Volume per atom and minimum direct gap for a set of crystals of three elements

This table gives calculated volume per atom and minimum direct gap for 13 crystals of three elements. The method is r2SCAN+D3(BJ), and the calculations were done in GPAW 26.7.0.

```
crystal           volume per atom (Å³)  minimum direct gap (eV)
Sn2Se3S (P2/m)                   25.36                      1.2
Mo2TeS3 (P3m1)                   19.44                      0.9
W2SeS3 (P3m1)                    18.55                      1.5
AlBN2 (P-4m2)                     8.02                      3.7
Be4I5Br3 (P1)                    32.14                      4.9
In2TeSe (P-6m2)                  32.48                      0.4
InAlSb2 (P-4m2)                  31.49                      1.1
Ga2TeS2 (I4_1md)                 25.40                      2.6
ZrTiS4 (P-3m1)                   20.82                      0.6
MgSnO2 (Pm)                      15.66                      1.9
Al4Se3S (P3m1)                   24.11                      2.7
Ga2AsP (P-4m2)                   21.40                      1.6
AlInO3 (R3m)                     11.74                      1.2
```

Between the minimum direct gap and the volume per atom, this table shows no clear connection. The volume per atom ranges from 8.02 Å³ for AlBN2 to 32.48 Å³ for In2TeSe.